**Calculated density, volume per atom and formation energy of crystals that contain niobium**

For 13 crystals that contain niobium, we report the density, volume per atom and formation energy as obtained from calculations with r2SCAN, run in VASP. The mean atomic mass is included for reference and comes from the formula, not from the calculations.

```
crystal     structure  density (g/cm³)  volume per atom (Å³)  formation energy (eV/atom)  mean atomic mass (u)
Na2TaNbSe6         R3              5.3                 24.75                      -0.891                  79.4
TaNb3As4           Cm              9.0                 17.54                      -0.756                  94.9
Nb6GaPt          Pm-3              9.9                 17.22                      -0.357                 102.8
TaNb2W3          C2/m             15.1                 16.84                      -0.067                 153.0
Nb3AsP2          Fdd2              7.0                 16.47                      -0.990                  69.3
NbW3             R-3m             16.4                 16.35                      -0.061                 161.1
Ta2Nb4AsP5       Imm2              8.3                 16.15                      -1.009                  80.3
TiNbSi2Ge2       F222              6.3                 15.13                      -0.427                  57.0
Zr2TiNbN2        Amm2              6.7                 14.52                      -1.323                  58.5
NbW3Si8          Cmmm              8.8                 13.69                      -0.338                  72.4
Nb3SnPb2O9      P-3m1              7.9                 13.32                      -2.168                  63.7
Ti5NbC2N2          C2              5.4                 11.76                      -1.198                  38.4
HfNbN2             C2             11.1                 11.18                      -1.623                  74.9
```

Looking at the density and the mean atomic mass side by side, the two tend to increase together: a higher density mostly comes with a higher mean atomic mass. An example that runs the other way is Nb3SnPb2O9, whose density of 7.9 g/cm³ is higher than the 5.3 g/cm³ of Na2TaNbSe6, while its mean atomic mass, 63.7 u, is lower than the 79.4 u found for Na2TaNbSe6. Density is the mean atomic mass divided by the volume per atom, so Na2TaNbSe6 can be less dense than Nb3SnPb2O9 while having heavier atoms, provided those atoms take up enough room. This is the case here, with a volume per atom of 24.75 Å³ for Na2TaNbSe6 against 13.32 Å³ for Nb3SnPb2O9. In addition, the data set shows HfNbN2 with a higher density than TaNb3As4 (11.1 g/cm³ and 9.0 g/cm³, respectively), and HfNbN2 still ends up with a lower mean atomic mass, 74.9 u as opposed to 94.9 u. The atoms of TaNb3As4 occupy more room than those of HfNbN2, at 17.54 Å³ against 11.18 Å³ per atom. This is the entire reason why TaNb3As4 is the less dense crystal even though its atoms are heavier, because density is the mean atomic mass divided by the volume per atom.